Each row of the table is one of 10 crystals of space group I-4m2. The columns hold maximum zone-centre phonon frequency without LO shift and lattice parameter a, and these were computed in GPAW 26.7.0 with LDA.

| crystal | max. phonon at Γ, no LO shift (cm⁻¹) | a (Å) |
|---|---|---|
| MgHg2Te3 | 262 | 4.56 |
| Sc2SeO2 | 601 | 3.71 |
| BeCd2Te2S | 468 | 4.14 |
| AlIn2AsP2 | 404 | 4.07 |
| Al2GaAs3 | 390 | 3.99 |
| BeCd2Se3 | 482 | 3.97 |
| GaB2SbAs2 | 628 | 3.64 |
| In3As2P | 305 | 4.21 |
| Ga3SbAs2 | 260 | 4.10 |
| Ga2InSb3 | 213 | 4.38 |

Of all the crystals here, GaB2SbAs2 has the highest maximum zone-centre phonon frequency without LO shift, with 628 cm⁻¹. The lowest maximum zone-centre phonon frequency without LO shift is found for Ga2InSb3, with 213 cm⁻¹. The maximum zone-centre phonon frequency without LO shift and the lattice parameter a tend to move in opposite directions. A crystal with a higher maximum zone-centre phonon frequency without LO shift usually has a smaller lattice parameter a.

The tendency does not hold everywhere. Take BeCd2Te2S and Al2GaAs3. The maximum zone-centre phonon frequency without LO shift of BeCd2Te2S is 468 cm⁻¹ and that of Al2GaAs3 is 390 cm⁻¹, so BeCd2Te2S has the higher maximum zone-centre phonon frequency without LO shift. Even so, the lattice parameter a of BeCd2Te2S is larger than that of Al2GaAs3, 4.14 Å compared with 3.99 Å. The same kind of exception appears for In3As2P and Ga3SbAs2. Although In3As2P has the higher maximum zone-centre phonon frequency without LO shift of the two (305 cm⁻¹ against 260 cm⁻¹), its lattice parameter a of 4.21 Å is larger than that of Ga3SbAs2, which is 4.10 Å. For the maximum zone-centre phonon frequency without LO shift, a mean of 307 cm⁻¹ holds for the 3 crystals that contain indium, and a mean of 442 cm⁻¹ for the others.